Below are 14 crystals of space group Amm2 with their longitudinal speed of sound, volume per atom and Young's modulus. All values were calculated with PET-OMat-S in UPET. These results don't show whether each crystal can be made, and a few of them have only ever existed on paper.

```
crystal,longitudinal speed of sound (km/s),volume per atom (Å³),Young's modulus (GPa)
AlGa2InSb4,3.87,31.676,61.1
Ba2AlSb,3.24,38.199,38.8
NbWMoC3,7.60,10.886,505.9
ZrNbCu2,4.32,16.308,46.2
MnFeNi9Pd,5.73,11.430,221.5
TaNb5N6,8.16,11.084,526.0
Fe2NiCu4Pt,4.72,12.400,147.1
Zn2CdCuO4,4.78,14.012,53.6
LaYRe4Si2C2,5.17,16.136,183.9
MgCdHg2Te3S,3.03,33.307,36.0
Al5CoNiPt2Ru,5.34,13.344,174.7
ZrHf3CN,5.22,16.108,247.9
TaRe2WP4,5.47,14.706,285.1
Ca2ZnPt,3.54,24.760,53.6
```

Broadly, the higher the longitudinal speed of sound, the higher the Young's modulus, though the rule is not strict. Take ZrNbCu2 and Ca2ZnPt, which do not fit: the longitudinal speed of sound of ZrNbCu2 is higher (4.32 km/s, against 3.54 km/s for Ca2ZnPt), whilst its Young's modulus is lower (46.2 GPa, against 53.6 GPa). Split the table into the 3 crystals that contain niobium and the rest, and the mean Young's modulus is 359.4 GPa in the first group and 136.7 GPa in the second.